Crystals of space group F-43m and their calculated minimum direct gaps

In the table below are the minimum direct gaps of 10 crystals of space group F-43m. These values were not taken from elsewhere but calculated by us with HSE06@PBE in GPAW. The geometries entering these calculations come from an earlier relaxation with PBE. The mean atomic mass depends only on the formula, so it is not an outcome of the calculations.

| crystal | mean atomic mass (u) | minimum direct gap (eV) |
|---|---|---|
| SiGeO4 | 27.5 | 6.00 |
| MgAl4CdO8 | 26.6 | 5.12 |
| K2MgSiO4 | 24.3 | 4.42 |
| K2MgGeO4 | 29.9 | 4.05 |
| K2MgSnO4 | 35.7 | 3.32 |
| K2MgPbO4 | 46.7 | 2.73 |
| Hf5SnN8 | 80.2 | 2.00 |
| Cd4SiSnO8 | 51.7 | 1.92 |
| MoSBr | 69.3 | 1.70 |
| PtTeS | 118.2 | 1.28 |

On the whole, crystals with a larger minimum direct gap tend to have a lower mean atomic mass, although the trend is not without exceptions. This tendency does not hold everywhere. SiGeO4 has a larger minimum direct gap than K2MgSiO4 (6.00 eV against 4.42 eV), yet its mean atomic mass of 27.5 u is higher than the 24.3 u of K2MgSiO4. If we group together the 7 crystals that contain oxygen, their mean minimum direct gap comes to 3.94 eV, while the other crystals average 1.66 eV.